## Computed density, maximum zone-centre phonon frequency without LO shift, minimum optical phonon frequency and shear modulus of crystals that contain manganese

The table below lists the density, maximum zone-centre phonon frequency without LO shift, minimum optical phonon frequency and shear modulus of 10 crystals that contain manganese, all calculated with MACE-MPA-0 in MACE.

| crystal | structure | density (g/cm³) | max. phonon at Γ, no LO shift (cm⁻¹) | min. optical phonon at Γ (cm⁻¹) | shear modulus (GPa) |
|---|---|---|---|---|---|
| Mn2NiPdSb2 | R3m | 7.7 | 216 | 69 | 36 |
| Mn2AlInCo4 | R-3m | 8.0 | 346 | 124 | 81 |
| Mn3CdTe4 | P-3m1 | 6.3 | 153 | 38 | 14 |
| NbMnN | I-4m2 | 7.2 | 634 | 137 | 78 |
| MnFeB2 | I-4m2 | 7.1 | 781 | 188 | 204 |
| MnFe4Co3 | Cmmm | 8.1 | 262 | 144 | 91 |
| LaMn2Ge2C | P4/mmm | 7.4 | 422 | 54 | 57 |
| V3Mn3Ga2N2 | P-4m2 | 6.7 | 548 | 102 | 74 |
| Mn3RuO8 | Pm | 4.8 | 522 | 44 | 44 |
| MnPdPtRu | Pmmm | 12.9 | 193 | 105 | 96 |

The shear modulus ranged from 14 GPa for Mn3CdTe4 to 204 GPa for MnFeB2, so these two crystals had the lowest and the highest shear modulus in the set. Crystals with a higher shear modulus mostly had a higher minimum optical phonon frequency as well. Against this tendency, MnPdPtRu had a higher shear modulus than NbMnN (96 GPa against 78 GPa) but a minimum optical phonon frequency that was lower (105 cm⁻¹ against 137 cm⁻¹).